Maximum atomic spin moment and maximum gap near the Fermi level computed for point defects in crystals that contain nitrogen

What follows is a table of maximum atomic spin moment and maximum gap near the Fermi level for 9 point defects in crystals that contain nitrogen, computed with HSE06@PBE in GPAW. The crystal structures themselves had been relaxed beforehand with a different method, PBE.

| crystal | crystal structure | defect | max. spin moment of an atom (μB) | max. gap near the Fermi level (eV) |
|---|---|---|---|---|
| Ga3InN4 | Amm2 | In vacancy, −0.5% biaxial strain in the (010) plane, cell of 31 atoms | 0.25 | 0.30 |
| BN | – | 25% C, sheet | 0.18 | 2.72 |
| Ca2NF | R-3m | Ca vacancy, cell of 27 atoms | 0.18 | 1.84 |
| AlGa5N6 | P31m | Ga vacancy (site 2 of 2), cell of 35 atoms | 0.24 | 1.42 |
| GaAlN2 | P-4m2 | Ga vacancy, cell of 31 atoms | 0.22 | 1.88 |
| Si3Ge3N8 | Cc | Sb-doped, cell of 28 atoms | 0.16 | 1.66 |
| Si2N2O | Cmc2_1 | Si vacancy, cell of 29 atoms | 0.37 | 4.09 |
| Si3N4 | I-43d | Si-on-N antisite, cell of 28 atoms | 0.23 | 2.06 |
| Al5GaN6 | Cm | 5.56% C | 0.18 | 3.03 |

Knowing the maximum gap near the Fermi level of a crystal here tells you little about its maximum atomic spin moment. The Si vacancy in Si2N2O has the largest maximum gap near the Fermi level in the table, at 4.09 eV. The smallest maximum gap near the Fermi level belongs to the In vacancy in Ga3InN4, at 0.30 eV.